# Notes on band gaps in crystals that contain sulfur

Calculated band gaps for 14 crystals that contain sulfur (LDA, PySCF). Structures were relaxed beforehand with PBE+D3(BJ). Mean atomic mass comes straight from the formula, not from the calculations.

```
crystal     structure  mean atomic mass (u)  band gap (eV)
W3TeS5             Cm                    93           0.66
In4Se3S            Pm                    91           0.21
W2SeS3           P2/m                    90           0.77
HfSnSe2S2          Pm                    87           0.00
TaS2           rutile                    82           0.00
Ga2In2Se3S       P3m1                    80           0.22
WSnSeS3          P3m1                    80           0.00
Mo2Se3S         P-3m1                    77           0.36
WMoSeS3            Pm                    76           0.72
Sn2SeS3         P-3m1                    69           0.78
WMoS4            Pmmn                    68           0.75
As2Se2S            Cm                    68           0.62
NbWS4           P-6m2                    67           0.00
Nb3WS8          P-6m2                    60           0.00
```

No clear trend links the band gap to the mean atomic mass here.

Bear in mind that some of these crystals exist only on paper. Calculations like these do not show whether they can be made.